**Density and volume per atom for a set of crystals that contain selenium**

I ran optB88-vdW calculations in CP2K for 9 crystals that contain selenium, and the table below gives the density and volume per atom that came out of them. Unlike the other columns, the mean atomic mass was not calculated but simply taken from the formula.

```
crystal      structure  density (g/cm³)  mean atomic mass (u)  volume per atom (Å³)
AlGaSe3           Imma             4.89                    67                 22.65
Nb4TeSe4S3        P3m1             5.58                    76                 22.61
NbReSe2S2        P-6m2             6.72                    84                 20.65
Y2GaInSe6        P-3m1             4.65                    84                 29.85
Ge2Sb2Se5           Cm             5.20                    87                 27.82
Cd2TeSe          P-4m2             5.41                   108                 33.09
Zn5Hg2Te6Se       Imm2             6.04                   112                 30.90
WSnTe2Se2          P-1             6.55                   119                 30.26
Sb4Te5Se          R-3m             5.93                   120                 33.71
```

The largest volume per atom belongs to Sb4Te5Se and the smallest volume per atom belongs to NbReSe2S2, with values of 33.71 Å³ and 20.65 Å³. The volume per atom and the mean atomic mass broadly go together here, so that a larger volume per atom usually comes with a higher mean atomic mass. AlGaSe3 and NbReSe2S2 go against the trend. With a volume per atom of 22.65 Å³, AlGaSe3 lies above NbReSe2S2 at 20.65 Å³, while its mean atomic mass is lower, at 67 u against 84 u. Averaged over the 5 crystals that contain tellurium, the volume per atom is 30.11 Å³, compared with 25.24 Å³ for the rest.